This data set contains 13 crystals that contain nickel. For each, Quantum ESPRESSO with PBE provides the calculated volume per atom and density.

| crystal | structure | volume per atom (Å³) | density (g/cm³) |
|---|---|---|---|
| BeFeNi2 | P4/mmm | 10.101 | 7.5 |
| Ni3PtSi4 | R3 | 12.415 | 8.1 |
| NiPdGe | P4/nmm | 13.884 | 9.5 |
| GaNi2Cu2Ag3 | Pmmm | 14.159 | 9.3 |
| Al3NiRu2 | P-3m1 | 13.040 | 7.3 |
| GaNiCuAu | F-43m | 13.842 | 11.7 |
| Ni4CuAgSn2 | R-3m | 14.146 | 9.4 |
| Mn2FeNi9 | P4/mmm | 11.289 | 8.5 |
| MnNi9Pt2 | P4/mmm | 11.940 | 11.3 |
| ZnNiRuSn | P4mm | 14.699 | 9.7 |
| BaNi2P2 | I4/mmm | 18.623 | 5.6 |
| NiMoP | P-62m | 12.352 | 8.3 |
| Al5Ni3Cu2 | P4/mmm | 12.567 | 5.8 |

BeFeNi2 shows the smallest volume per atom (10.101 Å³), while BaNi2P2 shows the largest (18.623 Å³). Across these crystals, the density and the volume per atom do not relate in any obvious pattern. Density equals the mean atomic mass divided by the volume per atom. With mass in u and volume in Å³, multiplying by 1.6605 gives g/cm³.